We calculated minimum optical phonon frequency, mean nearest-neighbour distance, density and minimum direct gap for 8 crystals that contain caesium. All values come from LDA calculations carried out in Quantum ESPRESSO.

<table>
<tr><th>crystal</th><th>min. optical phonon at Γ (cm⁻¹)</th><th>mean nearest-neighbour distance (Å)</th><th>density (g/cm³)</th><th>minimum direct gap (eV)</th></tr>
<tr><td>CsCaCl3 (cubic perovskite)</td><td>48.4</td><td>2.8393</td><td>3.216</td><td>5.45</td></tr>
<tr><td>CsSrH3 (cubic perovskite)</td><td>68.7</td><td>2.5558</td><td>3.529</td><td>2.30</td></tr>
<tr><td>CsBr2F (P4/mmm)</td><td>50.1</td><td>2.5017</td><td>4.335</td><td>1.69</td></tr>
<tr><td>CsBa2PBr2 (P-6m2)</td><td>38.7</td><td>3.2849</td><td>4.520</td><td>1.17</td></tr>
<tr><td>CsBrF (I4/mmm)</td><td>33.3</td><td>2.5294</td><td>4.653</td><td>2.59</td></tr>
<tr><td>CsBa2PI2 (P-6m2)</td><td>38.9</td><td>3.3876</td><td>4.736</td><td>1.20</td></tr>
<tr><td>Cs2NaYF6 (Fm-3m)</td><td>73.4</td><td>2.3436</td><td>4.832</td><td>7.40</td></tr>
<tr><td>CsBiF6 (R-3)</td><td>77.3</td><td>2.1242</td><td>5.703</td><td>3.17</td></tr>
</table>

Of all the entries, CsBiF6 reaches the highest minimum optical phonon frequency and CsBrF the lowest, with 77.3 cm⁻¹ and 33.3 cm⁻¹ respectively. On the whole, mean nearest-neighbour distance and minimum optical phonon frequency move in opposite directions here: where the mean nearest-neighbour distance is larger, the minimum optical phonon frequency is mostly lower. The tendency does not hold for CsCaCl3 and CsBrF. Although the mean nearest-neighbour distance of CsCaCl3 is larger (2.8393 Å compared with 2.5294 Å), its minimum optical phonon frequency of 48.4 cm⁻¹ is higher than the 33.3 cm⁻¹ of CsBrF. Among the 3 crystals that contain bromine, the minimum optical phonon frequency averages 40.7 cm⁻¹. For the remaining crystals, the average is 61.3 cm⁻¹. With mean nearest-neighbour distances of 2.5558 Å and 2.5294 Å, CsSrH3 and CsBrF are almost alike in this respect, but the minimum optical phonon frequency is 68.7 cm⁻¹ for CsSrH3 and 33.3 cm⁻¹ for CsBrF.